What you see in the table are the lattice parameter a and density of 8 crystals of space group Pm-3m that contain sulfur, calculated with rev-vdW-DF2 using CP2K 2026.2. The column with the mean atomic mass needs no calculation at all. You can read it off the formula.

```
crystal  a (Å)  mean atomic mass (u)  density (g/cm³)
Ca3PbS4   5.79                 56.96             3.90
Sc4Se3S   5.39                 56.10             4.76
CaPb3S4   5.97                 98.74             6.18
La4Se3S   6.05                103.08             6.18
Zr4Se3S   5.41                 79.23             6.64
Pb4TeS3   6.22                131.57             7.27
Pb4Te3S   6.49                155.46             7.56
Lu4Se3S   5.54                121.11             9.44
```

The mean atomic mass and the lattice parameter a mostly go up together here. Where the mean atomic mass is higher, the lattice parameter a is usually larger too. Not every pair fits. For Lu4Se3S the mean atomic mass is 121.11 u and for CaPb3S4 it is 98.74 u, so Lu4Se3S is ahead there. Its lattice parameter a, however, is smaller: 5.54 Å for Lu4Se3S, 5.97 Å for CaPb3S4.